### Films with (11-20) faces compared by mean nearest-neighbour distance and surface energy

Values for mean nearest-neighbour distance and surface energy of 6 films with (11-20) faces come from CHGNet 0.3.0 calculations run in the chgnet package.

```
crystal          crystal structure   film  mean nearest-neighbour distance (Å)  surface energy (J/m²)
Ti2SnC(11-20)             P6_3/mmc  6.3 Å                               2.2682                    1.4
Y2Sc2Si3(11-20)              P-6m2  4.7 Å                               2.7186                    0.8
NaSbO3(11-20)                  R-3  5.3 Å                               2.0132                    0.8
MgCdTe2(11-20)                P3m1  6.9 Å                               2.7437                    0.1
AlSb(11-20)               wurtzite  6.6 Å                               2.6331                    0.3
SnPbTe2(11-20)                R-3m  9.0 Å                               2.9971                    0.1
```

At 2.9971 Å, the mean nearest-neighbour distance of SnPbTe2(11-20) is the largest here. The mean nearest-neighbour distance of NaSbO3(11-20), 2.0132 Å, is the smallest. A higher surface energy usually goes with a smaller mean nearest-neighbour distance. Ti2SnC(11-20) and NaSbO3(11-20) go against this: Ti2SnC(11-20) has the higher surface energy (1.4 J/m² vs 0.8 J/m²), yet its mean nearest-neighbour distance is larger (2.2682 Å vs 2.0132 Å).